**Bulk modulus and volume per atom of crystals that contain silver: calculated values**

The table below lists the bulk modulus and volume per atom of 17 crystals that contain silver, as they were calculated with PBEsol in the unnamed code.

| crystal | structure | bulk modulus (GPa) | volume per atom (Å³) |
|---|---|---|---|
| AgWO3 | cubic perovskite | 241.4 | 11.8 |
| CuAg | WC type | 136.1 | 14.2 |
| AgPtW3Mo3 | Pmmm | 281.8 | 15.4 |
| AgPtW2 | Pmm2 | 271.7 | 15.4 |
| Cd2Ag3BiO6 | C2/m | 101.2 | 15.5 |
| Mg4AgAu3 | Im-3m | 88.3 | 17.3 |
| ZrAg5 | P4/mmm | 116.6 | 17.4 |
| CdAgN | P-6m2 | 93.2 | 17.7 |
| LiAg2Sn | P4_2/mmc | 69.4 | 17.8 |
| Ag2AuPdSn2 | P4/nmm | 110.2 | 18.9 |
| AlGaAg2S4 | Aem2 | 68.9 | 21.0 |
| AgGeAs | P4_2/mmc | 68.3 | 21.9 |
| LiGa2AgSe4 | I-4 | 47.6 | 23.6 |
| In5Ag | P4/mmm | 50.0 | 23.7 |
| Ag2HgGeSe2S2 | Fmm2 | 60.0 | 24.1 |
| CsKAg4IBrCl4 | Pm | 10.1 | 30.2 |
| TlAg2I3 | Cmcm | 17.1 | 34.8 |

The volume per atom ranged from 11.8 Å³ for AgWO3 to 34.8 Å³ for TlAg2I3. The bulk modulus and the volume per atom largely ran against each other: a higher bulk modulus usually came with a smaller volume per atom.

One exception was Ag2AuPdSn2: its bulk modulus was higher than that of Mg4AgAu3 (110.2 GPa against 88.3 GPa), yet its volume per atom, 18.9 Å³, was larger than the 17.3 Å³ of Mg4AgAu3. For the 3 crystals that contain tungsten, the mean volume per atom was 14.2 Å³. For the rest of the table it was 21.3 Å³.